# Table of bulk modulus, volume per atom and density for crystals that contain sulfur

The table below lists the bulk modulus, volume per atom and density of 7 crystals that contain sulfur. All values were calculated with vdW-DF-cx in SIESTA.

```json
[
  {"crystal": "PtSeS", "structure": "P3m1", "bulk modulus (GPa)": 54.85, "volume per atom (Å³)": 19.23, "density (g/cm³)": 8.811},
  {"crystal": "WS2", "structure": "P6_3/mmc", "bulk modulus (GPa)": 62.95, "volume per atom (Å³)": 17.66, "density (g/cm³)": 7.771},
  {"crystal": "TiPbSO2", "structure": "P4/mmm", "bulk modulus (GPa)": 130.96, "volume per atom (Å³)": 15.24, "density (g/cm³)": 6.954},
  {"crystal": "LiBiSO", "structure": "P4/nmm", "bulk modulus (GPa)": 71.64, "volume per atom (Å³)": 16.66, "density (g/cm³)": 6.577},
  {"crystal": "Sb2S3", "structure": "R-3m", "bulk modulus (GPa)": 39.95, "volume per atom (Å³)": 24.06, "density (g/cm³)": 4.689},
  {"crystal": "SnS2", "structure": "R-3m", "bulk modulus (GPa)": 36.15, "volume per atom (Å³)": 23.25, "density (g/cm³)": 4.352},
  {"crystal": "ZnS", "structure": "P6_3mc", "bulk modulus (GPa)": 75.75, "volume per atom (Å³)": 19.43, "density (g/cm³)": 4.163}
]
```

In the bulk modulus column, the top value is found for TiPbSO2 and the bottom value for SnS2, 130.96 GPa and 36.15 GPa respectively. As a rule, where the volume per atom is larger, the bulk modulus is lower. Compare ZnS with WS2: although ZnS has the larger volume per atom, 19.43 Å³ as opposed to 17.66 Å³, its bulk modulus (75.75 GPa) is higher than that of WS2 (62.95 GPa).